## Calculated density, formation energy and mean nearest-neighbour distance for crystals that contain gallium

What you see in the table are the density, formation energy and mean nearest-neighbour distance of 11 crystals that contain gallium, calculated with PET-OMAD-S using UPET 0.3.1. The mean atomic mass is not a calculated result. It follows directly from the formula.

| crystal | structure | density (g/cm³) | formation energy (eV/atom) | mean nearest-neighbour distance (Å) | mean atomic mass (u) |
|---|---|---|---|---|---|
| HfGaAu | P-6m2 | 13.9 | -0.574 | 2.649 | 148.4 |
| GaInSb2N4 | R3m | 6.6 | 0.403 | 2.104 | 60.5 |
| AlGa5N6 | R3 | 5.7 | -0.757 | 1.924 | 38.3 |
| AlGa2In2Sb5 | C222 | 5.4 | -0.091 | 2.693 | 100.5 |
| AlGa5PN5 | P3m1 | 5.3 | -0.591 | 1.965 | 39.7 |
| AlGa4As4N | R3m | 5.1 | -0.256 | 2.290 | 62.0 |
| Al2GaAs2N | Imm2 | 4.4 | -0.459 | 2.104 | 47.9 |
| Al2Ga6Sb2AsP5 | Pm | 4.4 | -0.308 | 2.395 | 59.1 |
| Al3GaSb2As2 | Cmm2 | 4.4 | -0.232 | 2.527 | 68.0 |
| AlGa2BP4 | P3m1 | 3.5 | -0.255 | 2.208 | 37.6 |
| Al4GaAs2P3 | Imm2 | 3.3 | -0.480 | 2.384 | 42.0 |

The mean nearest-neighbour distance spans from 1.924 Å for AlGa5N6 up to 2.693 Å for AlGa2In2Sb5. The mean atomic mass and the mean nearest-neighbour distance mostly go up together here. Where the mean atomic mass is higher, the mean nearest-neighbour distance is usually larger too. Not every pair fits. For GaInSb2N4 the mean atomic mass is 60.5 u and for Al4GaAs2P3 it is 42.0 u, so GaInSb2N4 is ahead there. Its mean nearest-neighbour distance, however, is smaller: 2.104 Å for GaInSb2N4, 2.384 Å for Al4GaAs2P3.